For 17 point defects in crystals that contain nickel, the change in volume per atom, distance to the site's neighbours and density of states near the Fermi level were calculated with PBEsol, using the unnamed plane-wave code, and the results are collected in the following table.

```
crystal     crystal structure                      defect  change in volume (%)  mean distance to neighbours (Å)  DOS within 0.4 eV of the Fermi level (states/eV per atom)
Al8NiCuMo2             P4/mmm  Cd-doped, cell of 24 atoms                   1.4                           2.8561                                                      0.228
Al5NiCu                   R3m  Zn-doped, cell of 28 atoms                  -0.4                           2.8032                                                      0.385
NiCuPd4Sn2               Pmmm                      25% Pt                   0.4                           2.7661                                                      0.387
Ni3Cu3Sb2               P-4m2  Bi-doped, cell of 32 atoms                   1.1                           2.7099                                                      0.536
AlNi                CsCl type  Sn-doped, cell of 32 atoms                   3.9                           2.6815                                                      0.370
FeNiPt2                P4/mmm                    12.5% Co                  -0.3                           2.6484                                                      0.990
Mn2Fe3Ni7                Fmmm                    7.14% Ag                   3.1                           2.5762                                                      1.039
Ni4Si3Ge                   R3  Sb-doped, cell of 32 atoms                   2.5                           2.5611                                                      0.413
NiAs                   Cmc2_1  Zn-doped, cell of 36 atoms                  -0.5                           2.5389                                                      0.513
Ni4W                     I4/m                      25% Mo                  -0.1                           2.5186                                                      1.017
Co3NiB2                  Cmmm                    5.56% Pt                   1.9                           2.5075                                                      0.977
FeNi6Pt                 Fm-3m  Co-doped, cell of 32 atoms                  -0.2                           2.5042                                                      1.222
AlNi3              Cu3Au type  Cu-doped, cell of 32 atoms                   0.3                           2.5027                                                      0.959
MnZnNi6                P4/mmm  Al-doped, cell of 32 atoms                   0.0                           2.4843                                                      1.147
Co3Ni2Si10               C2/m  Bi-doped, cell of 45 atoms                   2.9                           2.4821                                                      0.228
Ca2NiH4                  Cmmm  Li-doped, cell of 28 atoms                  -2.2                           2.4392                                                      0.279
Al6Ni2CuPt               P3m1  Si-doped, cell of 30 atoms                  -0.7                           2.3948                                                      0.212
```

In this table, the distance to the site's neighbours and the density of states near the Fermi level show no clear relation. The density of states near the Fermi level ranges from 0.212 states/eV per atom for Si-doped Al6Ni2CuPt to 1.222 states/eV per atom for Co-doped FeNi6Pt.